### Films with (110) faces, minimum direct gap and electron affinity

The table below lists 7 films with (110) faces with their minimum direct gap and electron affinity. All values were calculated with PBE in VASP 6.6.1.

<table>
<tr><th>crystal</th><th>crystal structure</th><th>film</th><th>minimum direct gap (eV)</th><th>electron affinity (eV)</th></tr>
<tr><td>Na2BrF(110)</td><td>P4/mmm</td><td>11.2 Å</td><td>4.43</td><td>2.08</td></tr>
<tr><td>HfO2(110)</td><td>I4_1/amd</td><td>4.2 Å</td><td>2.76</td><td>2.60</td></tr>
<tr><td>Pb2SeS(110)</td><td>P4mm</td><td>12.3 Å</td><td>1.21</td><td>3.31</td></tr>
<tr><td>In2SbP(110)</td><td>–</td><td>8 Å, Sb at the surface</td><td>0.64</td><td>3.64</td></tr>
<tr><td>CsRbPtCl6(110)</td><td>F-43m</td><td>3.7 Å</td><td>2.29</td><td>4.33</td></tr>
<tr><td>GaInN2(110)</td><td>I-42d</td><td>6.8 Å</td><td>1.03</td><td>4.58</td></tr>
<tr><td>SnSe2(110)</td><td>I-42d</td><td>22.3 Å</td><td>1.07</td><td>5.05</td></tr>
</table>

The minimum direct gap and the electron affinity tend to move in opposite directions: where the minimum direct gap is larger, the electron affinity is usually smaller. SnSe2(110) and In2SbP(110) go against this tendency. With a minimum direct gap of 1.07 eV, SnSe2(110) is above In2SbP(110) (0.64 eV), while the electron affinity of SnSe2(110), 5.05 eV, is larger than that of In2SbP(110), 3.64 eV. The minimum direct gap is largest for Na2BrF(110) (4.43 eV) and smallest for In2SbP(110) (0.64 eV).